### Films that contain iron compared by maximum atomic spin moment and mean nearest-neighbour distance

Here are 11 films that contain iron, each with its maximum atomic spin moment and mean nearest-neighbour distance. None of these numbers is measured. They come from PBE calculations that I ran in the unnamed code.

```
crystal         crystal structure                     film  max. spin moment of an atom (μB)  mean nearest-neighbour distance (Å)
MnFe6Co(010)                    –   8 Å, Mn at the surface                              3.20                                2.430
FePt(10-10)                  R-3m                    5.5 Å                              3.09                                2.575
FePd(10-10)                  R-3m                    5.5 Å                              3.04                                2.535
FeCoNi(11-20)                P3m1                    5.0 Å                              2.94                                2.399
Fe4Ni(110)                   I4/m                    9.0 Å                              2.93                                2.437
FeCo(110)               CsCl type                   16.1 Å                              2.90                                2.437
Ti2Fe3Co5(110)                  –  10 Å, Ti at the surface                              2.84                                2.428
Fe6CoPd(010)                    –   8 Å, Pd at the surface                              2.76                                2.429
FeMoAs2(100)               Pmn2_1                    8.4 Å                              2.27                                2.410
FeCoB2(010)                P2_1/m                    9.0 Å                              1.82                                1.934
MnFeB8(110)                  P2/m                    5.0 Å                              0.52                                1.720
```

If I sort the table by maximum atomic spin moment, MnFe6Co(010) comes out on top at 3.20 μB and MnFeB8(110) at the bottom at 0.52 μB. Crystals with a larger mean nearest-neighbour distance mostly turn out to have a larger maximum atomic spin moment as well. The rule does not hold for Fe6CoPd(010) compared with FeCoNi(11-20). Its mean nearest-neighbour distance is larger (2.429 Å versus 2.399 Å), but its maximum atomic spin moment is smaller (2.76 μB versus 2.94 μB).